PBEsol calculations with GPAW were performed for 9 point defects in crystals that contain silicon, and the resulting maximum gap near the Fermi level, change in volume per atom, substitution energy and distance to the site's neighbours are given in the table.

\begin{tabular}{lrrrrrr}
\hline
crystal & crystal structure & defect & max. gap near the Fermi level (eV) & change in volume (\%) & substitution energy (eV) & mean distance to neighbours (Å) \\
\hline
Si3GeO8 & C2/m & N-doped, cell of 36 atoms & 2.905 & 0.6 & 4.49 & 1.8347 \\
TiSi2O6 & C2 & Nb-doped, cell of 36 atoms & 4.199 & 2.1 & 2.76 & 1.8922 \\
TiSiC2 & P6\_3mc & Ga-doped, cell of 32 atoms & 1.009 & 0.8 & 2.19 & 2.0536 \\
SiC & P6\_3mc & B-doped, cell of 48 atoms & 1.236 & 0.9 & 2.03 & 1.9509 \\
Si3GeC4 & P3m1 & B-doped, cell of 32 atoms & 1.496 & 1.4 & 1.91 & 1.9579 \\
MgSiAs2 & I-42d & Ge-doped, cell of 32 atoms & 0.618 & 0.5 & 1.46 & 2.5302 \\
Si7Ge5 & R3 & Sb-doped, cell of 24 atoms & 0.226 & 2.1 & 0.89 & 2.5960 \\
VCoNiSi3 & R3m & Ta-doped, cell of 24 atoms & 0.368 & 1.7 & 0.21 & 2.3798 \\
Si5Ge & Pmma & P-doped, cell of 48 atoms & 0.354 & -0.5 & 0.20 & 2.3686 \\
\hline
\end{tabular}

A higher substitution energy is generally accompanied by a larger maximum gap near the Fermi level, although the trend is not strict. An exception is provided by Ga-doped TiSiC2 and B-doped Si3GeC4: Ga-doped TiSiC2 has the higher substitution energy (2.19 eV against 1.91 eV), yet its maximum gap near the Fermi level is smaller (1.009 eV against 1.496 eV). The substitution energies range from 0.20 eV for P-doped Si5Ge to 4.49 eV for N-doped Si3GeO8. The defects are treated as neutral, and their energies refer to atoms exchanged with the pure elements.